We calculate the band gap and maximum atomic spin moment of 10 crystals of space group R-3m that contain oxygen with r2SCAN, running the unnamed code, and collect the results in this table. A prior relaxation with PBEsol provides the crystal structures for these calculations. We derive the mean atomic mass from the chemical formula, not from the calculations.

```
crystal	band gap (eV)	max. spin moment of an atom (μB)	mean atomic mass (u)
In2Co3O2	0.00	0.3	62.6
CdCoO2	0.00	2.6	50.8
NiO	2.39	1.6	37.3
MgCuO2	0.00	0.7	30.0
MgCoO2	0.73	2.6	28.8
MgNiO2	2.66	1.6	28.7
MgFeO2	0.00	3.5	28.0
MgCrO2	0.00	3.1	27.1
LiCuO2	1.06	1.0	25.6
Li2FeCoO4	0.35	3.8	24.1
```

With mean atomic masses of 28.8 u and 28.7 u, MgCoO2 and MgNiO2 are almost alike in this respect. Their band gaps, 0.73 eV and 2.66 eV, are not. Knowing the mean atomic mass of a crystal here tells little about its band gap.